Each row of the table is one of 8 point defects in crystals that contain gallium, and the columns give the outward shift of the neighbours and maximum shift of a host atom. These values were obtained by calculation with PBE in VASP.

```json
[
  {"crystal": "GaInAsP", "crystal structure": "I2_12_12_1", "defect": "Ga-on-P antisite, cell of 32 atoms", "mean outward shift of neighbours (Å)": 0.1, "max. shift of a host atom (Å)": 0.118},
  {"crystal": "Sc3AlGa2N6", "crystal structure": "C2/m", "defect": "Ga vacancy, cell of 35 atoms", "mean outward shift of neighbours (Å)": 0.1, "max. shift of a host atom (Å)": 0.142},
  {"crystal": "ScAlGaN3", "crystal structure": "Imm2", "defect": "N vacancy (site 2 of 3), cell of 29 atoms", "mean outward shift of neighbours (Å)": 0.0, "max. shift of a host atom (Å)": 0.157},
  {"crystal": "AlGa2Sb2As", "crystal structure": "Imm2", "defect": "Sb-on-As antisite, cell of 30 atoms", "mean outward shift of neighbours (Å)": 0.1, "max. shift of a host atom (Å)": 0.162},
  {"crystal": "Al3GaAsP3", "crystal structure": "Pmm2", "defect": "Al-on-P antisite (site 3 of 3), cell of 32 atoms", "mean outward shift of neighbours (Å)": 0.2, "max. shift of a host atom (Å)": 0.193},
  {"crystal": "GaIn2N3", "crystal structure": "P3m1", "defect": "N vacancy (site 3 of 6), cell of 35 atoms", "mean outward shift of neighbours (Å)": 0.1, "max. shift of a host atom (Å)": 0.328},
  {"crystal": "GaSb3Te4Se2", "crystal structure": "–", "defect": "Te vacancy (site 1 of 4), sheet, cell of 19 atoms", "mean outward shift of neighbours (Å)": 0.2, "max. shift of a host atom (Å)": 0.462},
  {"crystal": "Al2GaSb3", "crystal structure": "P3m1", "defect": "Sb vacancy (next to 1 Al and 3 Ga), cell of 23 atoms", "mean outward shift of neighbours (Å)": -0.2, "max. shift of a host atom (Å)": 0.759}
]
```

Scanning the maximum shift of a host atom column, you will find the largest value for the Sb vacancy in Al2GaSb3, at 0.759 Å, and the smallest for the Ga-on-P antisite in GaInAsP, at 0.118 Å. The outward shift of the neighbours and the maximum shift of a host atom do not follow each other in any clear way across these crystals. Splitting the table helps here. Crystals that contain antimony, 3 in all, average 0.461 Å in maximum shift of a host atom, and the rest average 0.188 Å.